Computed band gap and volume per atom of crystals that contain rubidium

Using PBEsol in VASP 6.6.1, we calculated the band gap and volume per atom of 16 crystals that contain rubidium, which the table below summarizes.

| crystal | band gap (eV) | volume per atom (Å³) |
|---|---|---|
| RbLiTe2 (P6_3/mmc) | 0.000 | 36.572 |
| Rb4PdPtCl8 (I4/mmm) | 1.550 | 31.604 |
| RbHfAgTe3 (P2_1/m) | 0.147 | 31.281 |
| RbAgBr2 (P4/mmm) | 0.999 | 30.788 |
| Rb2AlTlCl6 (P4/mmm) | 0.000 | 30.395 |
| CsRb3Au7Sn2 (R3m) | 0.000 | 29.980 |
| Rb2PtSe2 (Immm) | 0.897 | 28.659 |
| Rb4PdPtC4 (P-3m1) | 1.283 | 25.761 |
| RbYMg4As4 (P2/m) | 0.702 | 24.165 |
| Rb2HgMoF6 (Fm-3m) | 0.000 | 22.086 |
| RbZn4As3 (P4/mmm) | 0.000 | 21.815 |
| RbO3F (R3m) | 2.354 | 19.316 |
| Rb2SnF6 (Fm-3m) | 5.525 | 18.530 |
| Rb2Ti2Cu2PN3 (Fmm2) | 0.580 | 18.277 |
| Rb2CrF6 (Fm-3m) | 0.000 | 16.872 |
| RbMnH3 (cubic perovskite) | 1.150 | 12.641 |

Across these crystals, the band gap does not follow the volume per atom in any clear way. Rb2SnF6 and Rb2Ti2Cu2PN3 are close in volume per atom (18.530 Å³ versus 18.277 Å³) but differ clearly in band gap (5.525 eV versus 0.580 eV).